Listed below are the defect formation energy, maximum shift of a host atom and outward shift of the neighbours of 8 point defects in crystals that contain tungsten. All values were calculated at the PET-OMat-S level, with UPET 0.3.1 used throughout.

\begin{tabular}{lrrrrr}
\hline
crystal & crystal structure & defect & defect formation energy (eV) & max. shift of a host atom (Å) & mean outward shift of neighbours (Å) \\
\hline
Nb4WMo5 & P4/mmm & Nb-on-W antisite, cell of 40 atoms & -0.12 & 0.02 & 0.02 \\
W2MoSi6 & Fmmm & Si vacancy (next to 3 Mo, 5 Si and 2 W), cell of 26 atoms & 2.25 & 0.11 & 0.01 \\
ZrTiWSi6 & P2 & Si vacancy (next to 9 Si, 1 Ti, 1 W and 3 Zr), cell of 35 atoms & 1.77 & 0.10 & -0.01 \\
Ti3WN4 & P-3m1 & Ti vacancy (site 2 of 2), cell of 31 atoms & 2.79 & 0.21 & 0.08 \\
WMoN2 & P3m1 & N vacancy (next to 3 Mo and 1 W), cell of 35 atoms & 1.53 & 0.16 & -0.13 \\
TaCo6W & P-6m2 & Ta-on-Co antisite (site 2 of 2), cell of 24 atoms & 1.53 & 0.19 & 0.06 \\
CrW2MoN4 & P-3m1 & W vacancy, cell of 31 atoms & 0.45 & 0.23 & 0.03 \\
WSiC2 & P6\_3mc & Si-on-C antisite (4-fold site), cell of 32 atoms & 1.14 & 0.66 & 0.36 \\
\hline
\end{tabular}

The largest maximum shift of a host atom in the table is found for the Si-on-C antisite in WSiC2 (0.66 Å), and the smallest for the Nb-on-W antisite in Nb4WMo5 (0.02 Å). Crystals with a larger maximum shift of a host atom tend to have a larger outward shift of the neighbours as well. A departure from this tendency is seen for the N vacancy in WMoN2 and the Nb-on-W antisite in Nb4WMo5. Although the maximum shift of a host atom of the N vacancy in WMoN2 (0.16 Å) is larger than that of the Nb-on-W antisite in Nb4WMo5 (0.02 Å), its outward shift of the neighbours is smaller, at -0.13 Å against 0.02 Å. Only neutral defects are treated here, and the pure elements serve as the reservoir for exchanged atoms in the energies.